Using VASP with r2SCAN+rVV10, we calculated the maximum atomic spin moment and density of states near the Fermi level of 7 point defects in crystals that contain cobalt. Here are the numbers. Before these calculations, all structures were relaxed with PBEsol.

| crystal | crystal structure | defect | max. spin moment of an atom (μB) | DOS within 0.4 eV of the Fermi level (states/eV per atom) |
|---|---|---|---|---|
| TaCo2 | cubic Laves | Fe-doped, cell of 24 atoms | 2.2 | 1.1 |
| Mn2CoGe | F-43m | Mn-on-Ge antisite, cell of 32 atoms | 3.2 | 0.8 |
| FeCo2Ni4Pt | P-4m2 | Co-on-Fe antisite, cell of 32 atoms | 3.0 | 0.8 |
| Ti2Al3Co | Pmm2 | 16.7% Ga | 1.6 | 0.6 |
| LaCo2P2 | I4/mmm | 25% Ni | 0.9 | 0.6 |
| Co3S4 | Fd-3m | 16.7% Al | 1.8 | 0.3 |
| TiCo2Sn | Heusler | Sn-on-Co antisite, cell of 32 atoms | 1.3 | 0.2 |

There is a tendency for a higher density of states near the Fermi level to come with a larger maximum atomic spin moment, with some exceptions. The trend does not hold for Fe-doped TaCo2 and the Mn-on-Ge antisite in Mn2CoGe. The density of states near the Fermi level is 1.1 states/eV per atom for Fe-doped TaCo2 and 0.8 states/eV per atom for the Mn-on-Ge antisite in Mn2CoGe, while the maximum atomic spin moment is 2.2 μB for Fe-doped TaCo2, which is smaller than the 3.2 μB of the Mn-on-Ge antisite in Mn2CoGe. For the maximum atomic spin moment, the range runs from 0.9 μB for LaCo2P2 with 25% Ni up to 3.2 μB for the Mn-on-Ge antisite in Mn2CoGe.